The table below lists 8 point defects in crystals that contain magnesium with their change in volume per atom and distance to the site's neighbours, all of them calculated with PBEsol in VASP.

| crystal | crystal structure | defect | change in volume (%) | mean distance to neighbours (Å) |
|---|---|---|---|---|
| MgAlInO4 | R3m | Bi-doped, cell of 28 atoms | 6.08 | 2.23 |
| MgV2O6 | C2/m | 8.33% N | 2.98 | 1.73 |
| Mg2Zn3O5 | Cm | 16.7% Au | 1.78 | 2.24 |
| MgSiN2 | I-42d | 12.5% Al | 1.49 | 1.87 |
| Mg2SiGeN4 | P2_1 | Fe-doped, cell of 32 atoms | 1.25 | 1.87 |
| MgZnTe2 | P-4m2 | 6.25% Sb | -0.03 | 2.70 |
| SrMg2 | P6_3/mmc | Ca-doped, cell of 36 atoms | -0.78 | 3.74 |
| MgTe | wurtzite | 25% Li | -1.86 | 2.81 |

Looking across the table, a larger change in volume per atom tends to come with a smaller distance to the site's neighbours. An exception is Mg2Zn3O5 with 16.7% Au: its change in volume per atom is larger than that of Fe-doped Mg2SiGeN4 (1.78 % against 1.25 %), yet its distance to the site's neighbours is larger (2.24 Å against 1.87 Å). Of all the crystals here, the distance to the site's neighbours is largest for Ca-doped SrMg2 (3.74 Å) and smallest for MgV2O6 with 8.33% N (1.73 Å).